The table below lists the density and mean nearest-neighbour distance of 9 crystals with the half-Heusler structure, calculated with MACE-MPA-0+D3(BJ) in MACE.

```
crystal  density (g/cm³)  mean nearest-neighbour distance (Å)
LuNiBi            11.611                               2.7395
LaPtBi            11.166                               2.9710
HfNiGe            10.528                               2.5130
NbFeSb             8.951                               2.5354
TiCoSb             7.694                               2.5209
ZrNiGe             7.420                               2.5290
TiNiGe             6.794                               2.4229
TiNiSi             5.363                               2.3834
LiAlSi             2.078                               2.5246
```

The density and the mean nearest-neighbour distance tend to rise together: a higher density usually comes with a larger mean nearest-neighbour distance. Not every pair follows the pattern. For HfNiGe and ZrNiGe, the densities are 10.528 g/cm³ and 7.420 g/cm³, so HfNiGe has the higher density, yet the mean nearest-neighbour distances are 2.5130 Å and 2.5290 Å, and the mean nearest-neighbour distance of HfNiGe is the smaller one. The tendency is broken again by TiNiGe and LiAlSi. With 6.794 g/cm³, the density of TiNiGe is higher than the 2.078 g/cm³ of LiAlSi, whereas its mean nearest-neighbour distance is smaller, at 2.4229 Å compared with 2.5246 Å. Among these crystals, LaPtBi has the largest mean nearest-neighbour distance, at 2.9710 Å, and TiNiSi the smallest, at 2.3834 Å.